## Effective hole mass, formation energy, maximum zone-centre phonon frequency without LO shift and Debye temperature of crystals that contain titanium

Listed below are 11 crystals that contain titanium with their effective hole mass, formation energy, maximum zone-centre phonon frequency without LO shift and Debye temperature, as calculated with r2SCAN in VASP.

```
crystal                    hole mass (mₑ)  formation energy (eV/atom)  max. phonon at Γ, no LO shift (cm⁻¹)  elastic Debye temperature (K)
TiSiO4 (Cmmm)                       1.738                     −3.0754                                   872                          973.5
TiO2 (Pbcn)                         1.508                     −3.3649                                   817                          728.4
SrTiO3 (cubic perovskite)           1.150                     −3.4987                                   540                          704.7
TiO2 (C2/m)                         3.765                     −3.3674                                   852                          627.4
BaTiO3 (cubic perovskite)           1.188                     −3.4506                                   472                          626.4
TiO2 (I4_1/amd)                     1.470                     −3.3716                                   639                          600.8
PbTiO3 (cubic perovskite)           0.452                     −2.5642                                   491                          517.4
TiCdN2 (I-42d)                      0.980                     −0.8911                                   795                          413.1
PbTiO3 (P4mm)                       0.521                     −2.5848                                   710                          327.7
TiPbBi2O6 (R3)                      0.916                     −1.8698                                   616                          163.0
SrTiGaIr (F-43m)                    0.484                     −0.1824                                   217                          124.2
```

The highest Debye temperature was calculated for TiSiO4, at 973.5 K, and the lowest Debye temperature for SrTiGaIr, at 124.2 K. The crystals with the higher Debye temperature generally also had the larger effective hole mass. Not every crystal followed this tendency. PbTiO3 (cubic perovskite), with a Debye temperature of 517.4 K, had a higher Debye temperature than TiPbBi2O6 (163.0 K), yet its effective hole mass of 0.452 mₑ was smaller than the 0.916 mₑ of TiPbBi2O6. Although the Debye temperature of TiO2 (C2/m) (627.4 K) was close to that of BaTiO3 (626.4 K), the effective hole mass differed markedly between them, 3.765 mₑ against 1.188 mₑ.